**Results for crystals that contain tin: elastic constant C12, Debye temperature, elastic constant C11 and mean nearest-neighbour distance**

Calculations with MACE-MPA-0+D3(BJ) in MACE 0.3.16 yield the elastic constant C12, Debye temperature, elastic constant C11 and mean nearest-neighbour distance of 14 crystals that contain tin, which the table collects.

```
crystal                C12 (GPa)  elastic Debye temperature (K)  C11 (GPa)  mean nearest-neighbour distance (Å)
Ca2TiSnO6 (Fm-3m)          96.02                         522.96     331.86                               2.1134
HfAl2SnO6 (P4/mmm)        146.28                         619.02     327.77                               1.9839
Ti2SnPbO6 (P4/mmm)        130.57                         523.35     317.42                               2.1295
TiSnPb2O6 (Fm-3m)         112.06                         284.23     284.19                               2.1481
BaCaSn2O6 (P4/mmm)         89.27                         509.91     279.50                               2.2051
Sr2HfSnO6 (P4/m)           92.76                         506.08     248.74                               2.1770
CdSnO3 (R32)              142.77                         373.50     236.69                               2.1207
ZrPtSn (half-Heusler)     119.95                         276.79     205.73                               2.7483
SnC (zinc blende)         143.74                         358.88     194.74                               2.1707
Sn3N4 (P6_3/m)            113.78                         326.97     189.16                               2.0356
Sc2CdSnO6 (P-3m1)         116.59                         293.00     181.60                               2.0497
Hg2GeSnP4 (I-4)            68.62                         219.93      97.94                               2.4099
Sn2SeS3 (R-3m)             26.56                         277.83      85.76                               2.5955
Sn2TeS3 (R-3m)             24.39                         231.75      65.54                               2.6373
```

The elastic constant C11 ranges from 65.54 GPa for Sn2TeS3 to 331.86 GPa for Ca2TiSnO6. In most cases, where the Debye temperature is higher, the elastic constant C11 is higher too. The tendency does not hold for CdSnO3 and TiSnPb2O6. Although CdSnO3 has a higher Debye temperature (373.50 K, compared with 284.23 K), its elastic constant C11 is lower: 236.69 GPa against 284.19 GPa. The comparison of Sc2CdSnO6 with ZrPtSn gives one more exception. The Debye temperature is higher for Sc2CdSnO6 (293.00 K) than for ZrPtSn (276.79 K), whereas Sc2CdSnO6's elastic constant C11 of 181.60 GPa is lower than the 205.73 GPa found for ZrPtSn.